The density and formation energy of crystals of two elements

I ran PBEsol+D3(BJ) calculations in VASP 6.6.1 for 10 crystals of two elements, and the table collects the resulting density and formation energy.

| crystal | structure | density (g/cm³) | formation energy (eV/atom) |
|---|---|---|---|
| BeO | zinc blende | 3.1 | -2.8546 |
| BeO | P4_2/mnm | 3.0 | -2.8361 |
| SnO2 | R32 | 3.3 | -1.3135 |
| CdCl2 | R-3m | 4.3 | -1.1757 |
| CO2 | R32 | 2.7 | -0.9414 |
| SnS2 | CdI2 type | 4.8 | -0.6081 |
| InSe | rock salt | 6.8 | -0.4405 |
| Mg2Ge | antifluorite | 3.2 | -0.2990 |
| SnC | wurtzite | 6.9 | 0.7036 |
| SnC | zinc blende | 6.9 | 0.7085 |

Crystals with a higher density mostly turn out to have a higher formation energy as well. BeO (zinc blende) and CO2 break the pattern. With 3.1 g/cm³, BeO (zinc blende) has the higher density (against 2.7 g/cm³ for CO2), while its formation energy of -2.8546 eV/atom is lower than the -0.9414 eV/atom of CO2. Likewise, CdCl2 has a higher density than Mg2Ge (4.3 g/cm³ and 3.2 g/cm³), while the formation energy of CdCl2, -1.1757 eV/atom, is lower than the -0.2990 eV/atom of Mg2Ge. If I separate the 4 crystals that contain oxygen from the others, their mean formation energy comes to -1.9864 eV/atom, compared with -0.1852 eV/atom. The formation energies range from -2.8546 eV/atom for BeO (zinc blende) up to 0.7085 eV/atom for SnC (zinc blende).